Sheets that contain hydrogen and their energy above the bulk, ionisation energy and minimum direct gap

This table covers 9 sheets that contain hydrogen. It gives their energy above the bulk, ionisation energy and minimum direct gap, calculated with rev-vdW-DF2. The program was Quantum ESPRESSO.

\begin{tabular}{lrrrr}
\hline
crystal & form & energy above the bulk (J/m²) & ionisation energy (eV) & minimum direct gap (eV) \\
\hline
MoSiH4N2 & single layer & 0.234 & 6.50 & 1.96 \\
SnPHO3 & 2 layers & 0.311 & 6.21 & 3.97 \\
Mg2H2O3 & single layer & 0.397 & 3.98 & 2.49 \\
SnH4N2F2 & 2 layers & 0.477 & 6.19 & 3.29 \\
MgH2O2 & 2 layers & 0.486 & 4.66 & 3.02 \\
CdH2O2 & 4 layers & 0.503 & 4.48 & 1.80 \\
LiH2NO3 & single layer & 0.601 & 6.39 & 2.60 \\
As3H5O10 & 2 layers & 0.602 & 7.62 & 3.20 \\
ScHO2 & single layer & 0.816 & 5.39 & 3.71 \\
\hline
\end{tabular}

Of all entries, SnPHO3 has the largest minimum direct gap: 3.97 eV. At the other end is CdH2O2, with 1.80 eV. The minimum direct gap does not predict the ionisation energy here. No clear tendency is visible.